We computed the band gap, effective hole mass and effective electron mass of 9 crystals of space group R3 at the r2SCAN level in VASP 6.6.1, and the table gathers the values. The crystal structures had been relaxed with PBE before these calculations. Unlike the calculated values, the mean atomic mass comes from the formula rather than from the calculations.

```
crystal,mean atomic mass (u),band gap (eV),hole mass (mₑ),electron mass (mₑ)
Cu6Hg3As4S12,66.7,0.448,0.290,0.121
HfAg2WS6,77.0,0.330,0.794,0.541
Ti2AgSbO6,42.1,2.517,1.538,1.400
Mg2TiSiO6,22.1,3.831,1.657,2.323
LaY2ScO6,45.8,4.859,1.716,0.946
Al3GaO6,24.7,5.310,1.818,0.386
Ga2InBiO6,55.9,2.330,2.295,0.620
MgCdPb2O6,64.7,0.685,2.462,0.162
HfZn2SnO6,52.4,3.096,4.648,0.305
```

Broadly, where the band gap is larger, the mean atomic mass is lower. One departure concerns LaY2ScO6 and Ti2AgSbO6. With 4.859 eV, LaY2ScO6 has a larger band gap than Ti2AgSbO6 with 2.517 eV, but its mean atomic mass is higher: 45.8 u compared with 42.1 u. Looking at the band gap, the largest value belongs to Al3GaO6 (5.310 eV) and the smallest to HfAg2WS6 (0.330 eV).